# Maximum atomic spin moments of crystals of three elements

We calculate the maximum atomic spin moments of 14 crystals of three elements with PBE0, running the unnamed code, and collect the results in this table. Before these calculations, we relax all crystal structures with PBE. Unlike the other columns, the mean atomic mass follows from the formula rather than from the calculations.

| crystal | structure | mean atomic mass (u) | max. spin moment of an atom (μB) |
|---|---|---|---|
| MnRh2O4 | spinel | 46 | 4.050 |
| MnHgSe2 | Cm | 103 | 4.383 |
| Cr2CdS4 | spinel | 49 | 2.872 |
| CrAgTe2 | R3m | 104 | 3.305 |
| ZnCr2S4 | spinel | 43 | 2.838 |
| TiCoO3 | R-3 | 31 | 2.600 |
| MgCoO2 | Pmn2_1 | 29 | 2.518 |
| FeSiO3 | C2/c | 26 | 3.463 |
| CrAgSe2 | R3m | 79 | 3.015 |
| YCrO3 | Pnma | 38 | 2.454 |
| FeHO2 | Pnma | 22 | 3.912 |
| HfV3O8 | Pm | 38 | 0.792 |
| LiCoF4 | P2_1/c | 24 | 3.172 |
| LuCrO3 | Pnma | 55 | 2.459 |

The maximum atomic spin moment varies without any clear dependence on the mean atomic mass.